# Computed volume per atom and density for elemental crystals

The volume per atom and density of 8 elemental crystals were computed with PBEsol+D4 in VASP 6.6.1. The table collects the results.

| crystal | volume per atom (Å³) | density (g/cm³) |
|---|---|---|
| Cs (hcp) | 105.4 | 2.1 |
| Hf (diamond) | 33.1 | 9.0 |
| Gd (bcc) | 30.2 | 8.6 |
| Ag (bcc) | 16.4 | 11.0 |
| F (C2/c) | 15.7 | 2.0 |
| W (bcc) | 15.5 | 19.6 |
| Pt (bcc) | 14.9 | 21.7 |
| Re (hcp) | 14.4 | 21.5 |

There is a tendency for the density to decrease as the volume per atom increases. The tendency does not hold for Hf and F. Although the volume per atom of Hf is larger (33.1 Å³ against 15.7 Å³), its density is higher (9.0 g/cm³ against 2.0 g/cm³). Hf is denser than F despite its larger volume per atom, because its atoms are heavier on average, at 178 u against 19 u.